The table gives density, band gap and mean nearest-neighbour distance for 8 crystals that contain phosphorus, calculated with PBE+D3 in VASP.

```
crystal	structure	density (g/cm³)	band gap (eV)	mean nearest-neighbour distance (Å)
CaBe2P2	P-3m1	2.6	0.682	2.3412
Li3P	P6_3/mmc	1.5	0.642	2.4258
Na3P	P6_3/mmc	1.8	0.551	2.8473
AlBP2	P3m1	2.6	0.418	2.0843
B2SbP	R3m	4.9	0.350	2.0302
GaBP2	P3m1	3.8	0.321	2.0803
In3SbAsP	P3m1	5.3	0.000	2.6423
InBP2	P3m1	4.3	0.000	2.1308
```

The band gap decreases step by step in AlBP2 0.418 eV, GaBP2 0.321 eV, InBP2 0.000 eV, a series in which one element descends one group. On the whole, the density is lower where the band gap is larger. Not every pair follows the tendency. CaBe2P2 has a larger band gap than Na3P (0.682 eV and 0.551 eV), but its density is higher (2.6 g/cm³ and 1.8 g/cm³).